The table below lists the density and volume per atom of 10 crystals of space group C2/m. All values were calculated with LDA using SIESTA 5.4.2.

| crystal | density (g/cm³) | volume per atom (Å³) |
|---|---|---|
| SnO2 | 6.0 | 14.008 |
| TaW6 | 19.4 | 15.660 |
| HfO2 | 8.4 | 13.944 |
| Li2P3 | 2.0 | 18.130 |
| ZrO2 | 4.7 | 14.437 |
| Ta2NbW2C5 | 13.9 | 10.527 |
| In2Te3 | 6.9 | 29.414 |
| PdPtTe2 | 10.6 | 21.905 |
| ZrHf7C8 | 12.4 | 12.043 |
| TiO2 | 3.8 | 11.548 |

For these crystals the density does not follow the volume per atom in any clear way. Mean atomic mass in u, divided by volume per atom in Å³ and multiplied by 1.6605, gives the density in g/cm³. In other words, density is simply mass per atom over volume per atom.